# How crystals with the cubic Laves structure differ in density, lattice parameter a and bulk modulus

None of the values below were measured. The density, lattice parameter a and bulk modulus of these 8 crystals with the cubic Laves structure were calculated with PBE in SIESTA.

\begin{tabular}{lrrr}
\hline
crystal & density (g/cm³) & a (Å) & bulk modulus (GPa) \\
\hline
NbZn2 & 8.30 & 7.10 & 157.4 \\
MgPt2 & 13.04 & 7.50 & 161.9 \\
NaPt2 & 12.62 & 7.58 & 124.4 \\
YPt2 & 14.00 & 7.69 & 169.1 \\
LiAg2 & 6.15 & 7.84 & 53.7 \\
LaPt2 & 14.53 & 7.85 & 153.6 \\
CsP2 & 4.37 & 8.40 & 42.5 \\
CsBi2 & 7.61 & 9.87 & 29.7 \\
\hline
\end{tabular}

As a rule, the lattice parameter a falls as the bulk modulus rises in this table. The tendency has exceptions, among them YPt2 and NbZn2. Although the bulk modulus of YPt2 is higher, at 169.1 GPa against 157.4 GPa, its lattice parameter a is larger: 7.69 Å against 7.10 Å.